## Distance to the site's neighbours, change in volume per atom and maximum gap near the Fermi level of lead-doped crystals

VASP 6.6.1 calculations with r2SCAN gave the distance to the site's neighbours, change in volume per atom and maximum gap near the Fermi level of the 18 lead-doped crystals tabulated below.

| crystal | crystal structure | defect | mean distance to neighbours (Å) | change in volume (%) | max. gap near the Fermi level (eV) |
|---|---|---|---|---|---|
| VAg3O4 | C2/c | Pb-doped, cell of 32 atoms | 2.51 | 2.0 | 0.530 |
| Al2In3As5 | Imm2 | Pb-doped, cell of 30 atoms | 2.78 | 1.6 | 0.348 |
| Na2PtH6 | Fm-3m | Pb-doped, cell of 36 atoms | 2.68 | 2.5 | 2.796 |
| BiVO4 | I4_1/a | Pb-doped, cell of 24 atoms | 2.48 | 0.0 | 1.933 |
| Sr2HfSnO6 | I4/m | Pb-doped, cell of 40 atoms | 2.13 | 1.3 | 3.470 |
| AlFeBi2O6 | R3 | Pb-doped, cell of 40 atoms | 2.56 | −0.6 | 1.455 |
| Al7GaAs8 | P-4m2 | Pb-doped, cell of 32 atoms | 2.76 | 2.7 | 1.036 |
| GaIn3P4 | R3m | Pb-doped, cell of 32 atoms | 2.66 | 1.6 | 0.352 |
| GaInN2 | I-42d | Pb-doped, cell of 32 atoms | 2.21 | 3.2 | 0.375 |
| Sr2SnS4 | Ama2 | Pb-doped, cell of 28 atoms | 2.50 | 0.4 | 2.135 |
| Al2B3N5 | R3m | Pb-doped, cell of 40 atoms | 2.13 | 3.7 | 1.284 |
| Y2O3 | Ia-3 | Pb-doped, cell of 40 atoms | 2.38 | 0.8 | 2.958 |
| CdCu2SnS4 | I-42m | Pb-doped, cell of 32 atoms | 2.58 | 1.1 | 0.517 |
| Al2GaN3 | Pmmm | Pb-doped, cell of 48 atoms | 2.27 | 4.2 | 1.840 |
| Ba2TaBiO6 | R-3 | Pb-doped, cell of 40 atoms | 2.33 | −0.3 | 1.734 |
| SrLaAlO4 | I4mm | Pb-doped, cell of 35 atoms | 2.22 | 6.5 | 2.288 |
| Sc2GaInO6 | R3 | Pb-doped, cell of 40 atoms | 2.31 | 3.3 | 1.724 |
| LiZnP | half-Heusler | Pb-doped, cell of 48 atoms | 2.73 | 4.2 | 1.440 |

Knowing the distance to the site's neighbours says little here about the change in volume per atom. Pb-doped Ba2TaBiO6 and Pb-doped Sc2GaInO6 are close in distance to the site's neighbours, at 2.33 Å and 2.31 Å, yet far apart in change in volume per atom, at −0.3 % and 3.3 %.